### Calculated density of states near the Fermi level, mean nearest-neighbour distance and net spin moment per atom of films that contain rhodium

The density of states near the Fermi level, mean nearest-neighbour distance and net spin moment per atom of 7 films that contain rhodium were computed with PBE. GPAW 26.7.0 was used for all runs, and the table shows the results.

| crystal | crystal structure | film | DOS within 0.2 eV of the Fermi level (states/eV per atom) | mean nearest-neighbour distance (Å) | net moment per atom (μB) |
|---|---|---|---|---|---|
| Co2Rh(10-10) | CdI2 type | 9.0 Å | 1.3 | 2.45 | 1.4 |
| CoRh(11-20) | WC type | 8.0 Å | 1.4 | 2.49 | 1.4 |
| Fe2RhRu(110) | – | 8 Å, Rh at the surface | 1.5 | 2.54 | 1.8 |
| FeRh2(001) | – | 12 Å, Fe at the surface | 1.5 | 2.63 | 1.1 |
| NiRh2(001) | – | 12 Å, Ni at the surface | 1.7 | 2.59 | 0.3 |
| PtRh(111) | – | 9 Å, Rh at the surface | 2.0 | 2.73 | 0.5 |
| Co2RhRu(110) | P4/mmm | 5.6 Å | 2.1 | 2.53 | 0.9 |

In general, a higher density of states near the Fermi level goes with a smaller net spin moment per atom. Co2RhRu(110) and NiRh2(001) break the tendency. With 2.1 states/eV per atom, Co2RhRu(110) has a higher density of states near the Fermi level than NiRh2(001), which has 1.7 states/eV per atom. Yet the net spin moment per atom of Co2RhRu(110), 0.9 μB, is larger than that of NiRh2(001), 0.3 μB. At the top of the range in net spin moment per atom is Fe2RhRu(110), with 1.8 μB. At the bottom is NiRh2(001), with 0.3 μB.